Calculations with MACE-MPA-0 in MACE have now been completed for 7 crystals of space group Pm, and the table presents the resulting Poisson's ratio and mean nearest-neighbour distance.

```json
[
  {"crystal": "AlIn5SbAs5", "Poisson's ratio": 0.321, "mean nearest-neighbour distance (Å)": 2.62},
  {"crystal": "GaB2AsN4", "Poisson's ratio": 0.327, "mean nearest-neighbour distance (Å)": 1.68},
  {"crystal": "Sc4AlIn3N8", "Poisson's ratio": 0.251, "mean nearest-neighbour distance (Å)": 2.23},
  {"crystal": "AlGa2InCu2O8", "Poisson's ratio": 0.382, "mean nearest-neighbour distance (Å)": 1.95},
  {"crystal": "CoIr3Si4", "Poisson's ratio": 0.298, "mean nearest-neighbour distance (Å)": 2.37},
  {"crystal": "Ni2PdPtSi3Ge", "Poisson's ratio": 0.313, "mean nearest-neighbour distance (Å)": 2.35},
  {"crystal": "Ni2PtRuSi2Ge2", "Poisson's ratio": 0.329, "mean nearest-neighbour distance (Å)": 2.40}
]
```

For these crystals, mean nearest-neighbour distance and Poisson's ratio appear to vary independently of each other. At the upper end of the range, AlIn5SbAs5 reaches a mean nearest-neighbour distance of 2.62 Å. At the lower end stands GaB2AsN4, with 1.68 Å.